Computed Debye temperature, Poisson's ratio and shear modulus for crystals that contain germanium

Below are calculated values for 9 crystals that contain germanium. The table gives the Debye temperature, Poisson's ratio and shear modulus, computed with PBEsol in the unnamed plane-wave code.

<table>
<tr><th>crystal</th><th>elastic Debye temperature (K)</th><th>Poisson's ratio</th><th>shear modulus (GPa)</th></tr>
<tr><td>Zn2GePbP4 (I-4)</td><td>336</td><td>0.262</td><td>41.1</td></tr>
<tr><td>MoSiGe (F222)</td><td>499</td><td>0.277</td><td>102.3</td></tr>
<tr><td>IrGe (C2/m)</td><td>339</td><td>0.306</td><td>91.0</td></tr>
<tr><td>Sc4Au4Ge3Sn (P-43m)</td><td>278</td><td>0.310</td><td>46.1</td></tr>
<tr><td>CuAg3Ge4P4S4 (R3m)</td><td>287</td><td>0.346</td><td>26.0</td></tr>
<tr><td>Si3Ge (P3m1)</td><td>518</td><td>0.226</td><td>58.8</td></tr>
<tr><td>Cd2SiGeAs3P (P1)</td><td>291</td><td>0.292</td><td>32.3</td></tr>
<tr><td>Ti2TaPd3Ge3 (Amm2)</td><td>386</td><td>0.306</td><td>81.2</td></tr>
<tr><td>IrGeP (Pmn2_1)</td><td>447</td><td>0.235</td><td>120.2</td></tr>
</table>

In general, a higher Debye temperature goes with a higher shear modulus. Si3Ge and IrGe go against this. Si3Ge has a higher Debye temperature (518 K against 339 K), yet its shear modulus is lower (58.8 GPa against 91.0 GPa). Likewise, Cd2SiGeAs3P and Sc4Au4Ge3Sn run against the tendency. For Cd2SiGeAs3P, the Debye temperature is 291 K and the shear modulus is 32.3 GPa. For Sc4Au4Ge3Sn, the values are 278 K and 46.1 GPa. So Cd2SiGeAs3P has the higher Debye temperature but the lower shear modulus. Compare Zn2GePbP4 (Debye temperature 336 K, shear modulus 41.1 GPa) with IrGe (Debye temperature 339 K, shear modulus 91.0 GPa). The Debye temperatures nearly match, the shear moduli do not. The highest shear modulus belongs to IrGeP, at 120.2 GPa. The lowest belongs to CuAg3Ge4P4S4, at 26.0 GPa.